# Crystals of three elements compared by density of states near the Fermi level and degree of spin polarisation near the Fermi level

For 17 crystals of three elements, we calculated the density of states near the Fermi level and degree of spin polarisation near the Fermi level with LDA, using SIESTA 5.4.2. The results are collected in the table that follows. The crystal structures used here had been relaxed beforehand with a different method, PBEsol.

```
crystal,DOS within 0.2 eV of the Fermi level (states/eV per atom),degree of spin polarisation (%)
CaMnZn2 (P4/nmm),0.747,49.42
Fe2Ni5Pd (Pmmm),0.754,59.81
Mn3Fe3Pb2 (P-6m2),0.797,31.58
HfMnSi2 (Pmn2_1),0.424,47.92
HfVO4 (Cmmm),0.615,99.97
FeCoB2 (P2_1/m),0.697,66.45
Mn2ZnS3 (Immm),0.564,23.25
AlCoPt (half-Heusler),1.342,70.37
Sr3Fe2O5 (Immm),0.487,69.19
SrNiO2 (Cmcm),0.484,31.81
MnRh2Sn (Heusler),0.558,4.15
VPtSi (half-Heusler),0.842,91.40
Mn3Zn5Ag2 (P4/mmm),0.540,38.07
MnCoPt6 (P4/mmm),1.360,29.75
Mn3Fe3Si2 (P-6m2),1.193,1.27
Y2NiO4 (I4/mmm),0.378,51.78
TiVO4 (Cmmm),0.480,91.78
```

The density of states near the Fermi level does not appear to follow the degree of spin polarisation near the Fermi level in any clear way for this set of crystals. Of the crystals in the table, 3 contain vanadium. Their mean degree of spin polarisation near the Fermi level is 94.38 %, against 41.06 % for the others.